# Table of substitution energy, distance to the site's neighbours and change in volume per atom for hafnium-doped crystals that contain silicon

Here we look at 10 hafnium-doped crystals that contain silicon. The table shows their substitution energy, distance to the site's neighbours and change in volume per atom. We calculated these values with r2SCAN, using VASP 6.6.1.

| crystal | crystal structure | defect | substitution energy (eV) | mean distance to neighbours (Å) | change in volume (%) |
|---|---|---|---|---|---|
| TiTaSi2 | P-6m2 | Hf-doped, cell of 36 atoms | -0.14 | 2.844 | 0.6 |
| TaSi2 | P6_422 | Hf-doped, cell of 27 atoms | -0.12 | 2.730 | 1.0 |
| TaSiAs | P4/nmm | Hf-doped, cell of 24 atoms | -0.70 | 2.725 | 1.0 |
| V3Si | Pm-3n | Hf-doped, cell of 32 atoms | 1.14 | 2.803 | 2.1 |
| YIr2Si2 | P4/nmm | Hf-doped, cell of 30 atoms | 1.19 | 3.137 | -1.0 |
| YSi2 | P6/mmm | Hf-doped, cell of 36 atoms | 1.52 | 3.004 | -1.5 |
| Zr2PtIr3Si4 | P-4m2 | Hf-doped, cell of 30 atoms | 0.45 | 3.111 | -0.2 |
| ZrTiSi4 | Amm2 | Hf-doped, cell of 30 atoms | 0.02 | 2.737 | 1.4 |
| TiVSi2 | Cmmm | Hf-doped, cell of 32 atoms | 0.03 | 2.783 | 2.5 |
| YRu2Si2 | I4/mmm | Hf-doped, cell of 25 atoms | 1.10 | 3.182 | -1.7 |

There is a tendency in the table. Crystals with a larger distance to the site's neighbours generally show a smaller change in volume per atom. It holds for most crystals, but not necessarily for all. Take Hf-doped TiVSi2 and Hf-doped TaSiAs as a counterexample. Their distance to the site's neighbours values are 2.783 Å and 2.725 Å. Their change in volume per atom values are 2.5 % and 1.0 %. So Hf-doped TiVSi2 has the larger distance to the site's neighbours, but its change in volume per atom is larger. The distance to the site's neighbours is largest for Hf-doped YRu2Si2. Its value is 3.182 Å. The distance to the site's neighbours is smallest for Hf-doped TaSiAs. Its value is 2.725 Å. Let us compare averages. The 3 crystals that contain yttrium have a mean distance to the site's neighbours of 3.108 Å. The rest have a mean distance to the site's neighbours of 2.819 Å. Each defect is neutral. Any atom that is added or removed is exchanged with its pure element.